# Computed band gap, lattice parameter a and density of crystals with the fluorite structure

For 10 crystals with the fluorite structure, I calculated the band gap, lattice parameter a and density with optB88-vdW, using SIESTA 5.4.2. The values are collected below.

| crystal | band gap (eV) | a (Å) | density (g/cm³) |
|---|---|---|---|
| CaCl2 | 5.10 | 6.6969 | 2.5 |
| SrCl2 | 5.28 | 6.9915 | 3.1 |
| BaCl2 | 5.57 | 7.3238 | 3.5 |
| CoCl2 | 0.64 | 6.1167 | 3.8 |
| ZrS2 | 0.00 | 6.2706 | 4.2 |
| SrF2 | 6.73 | 5.8323 | 4.2 |
| NiSi2 | 0.00 | 5.4959 | 4.6 |
| RuSi2 | 0.00 | 5.7339 | 5.5 |
| CdF2 | 2.89 | 5.4602 | 6.1 |
| HgF2 | 1.25 | 5.6124 | 9.0 |

As a rule, though not without exceptions, a higher density goes together with a smaller lattice parameter a in this table. An exception is BaCl2: its density (3.5 g/cm³) is higher than that of CaCl2 (2.5 g/cm³), yet its lattice parameter a (7.3238 Å) is larger than that of CaCl2 (6.6969 Å). The density rises at every step of the series CaCl2 2.5 g/cm³, SrCl2 3.1 g/cm³, BaCl2 3.5 g/cm³, in which one element descends its group.